**Values of formation energy, lattice parameter a and density for crystals of space group R3 that contain oxygen**

This table lists the formation energy, lattice parameter a and density of 12 crystals of space group R3 that contain oxygen, calculated with SevenNet-l3i5+D3(BJ) in SevenNet. The mean atomic mass isn't a calculated result. It follows directly from the formula.

| crystal | formation energy (eV/atom) | mean atomic mass (u) | a (Å) | density (g/cm³) |
|---|---|---|---|---|
| Sc3InO6 | -3.104 | 34.6 | 5.3948 | 4.756 |
| Y3ScO6 | -3.590 | 40.8 | 5.6897 | 4.894 |
| Mg4Ti2SiGeO12 | -2.739 | 24.3 | 4.9886 | 4.099 |
| Mg2GeSnO6 | -2.170 | 33.6 | 5.1555 | 5.303 |
| LaY2AlO6 | -3.401 | 44.0 | 5.7202 | 5.692 |
| AlIn3O6 | -1.970 | 46.7 | 5.3625 | 6.616 |
| Mg2TiSiO6 | -2.884 | 22.1 | 4.9416 | 3.826 |
| Li4TaNb3O12 | -2.573 | 34.0 | 5.1606 | 5.257 |
| LiTaNbAgO6 | -2.209 | 48.5 | 5.3518 | 6.545 |
| Y3AlO6 | -3.396 | 39.0 | 5.5597 | 5.084 |
| Al3GaO6 | -2.804 | 24.7 | 4.8414 | 4.603 |
| MgHf2CdO6 | -2.915 | 59.0 | 5.4364 | 7.965 |

Among these, LaY2AlO6 has the largest lattice parameter a (5.7202 Å) and Al3GaO6 has the smallest lattice parameter a (4.8414 Å). In most cases, the crystals with a higher mean atomic mass also show a larger lattice parameter a. LiTaNbAgO6 doesn't follow this tendency: its mean atomic mass is higher than that of Y3AlO6 (48.5 u against 39.0 u), yet its lattice parameter a is smaller (5.3518 Å against 5.5597 Å). MgHf2CdO6 and LaY2AlO6 also go against the trend. MgHf2CdO6 has the higher mean atomic mass (59.0 u against 44.0 u), yet its lattice parameter a is smaller (5.4364 Å against 5.7202 Å). The mean lattice parameter a is 5.6565 Å across the 3 crystals that contain yttrium, compared with 5.1815 Å across the others.